I ran LDA calculations in SIESTA 5.4.2 for 7 films that contain carbon. The table gives their mean nearest-neighbour distance and electron affinity.

```
crystal        crystal structure   film  mean nearest-neighbour distance (Å)  electron affinity (eV)
GeSn2C(11-20)                R3m  5.9 Å                                 2.19                   4.284
Sc2SeC(11-20)                R3m  5.6 Å                                 2.18                   2.656
In2CO(11-20)               P-6m2  7.7 Å                                 2.16                   4.835
MgSnCS(11-20)                R3m  3.8 Å                                 2.14                   4.498
Ti2C(110)                  Fd-3m  4.3 Å                                 2.07                   3.706
Si3C(11-20)                 P3m1  6.7 Å                                 1.98                   4.639
VTlC2(11-20)                 R3m  7.0 Å                                 1.87                   3.978
```

For electron affinity, In2CO(11-20) is at the top with 4.835 eV. Sc2SeC(11-20) is at the bottom with 2.656 eV. Knowing the mean nearest-neighbour distance of a crystal here tells you little about its electron affinity.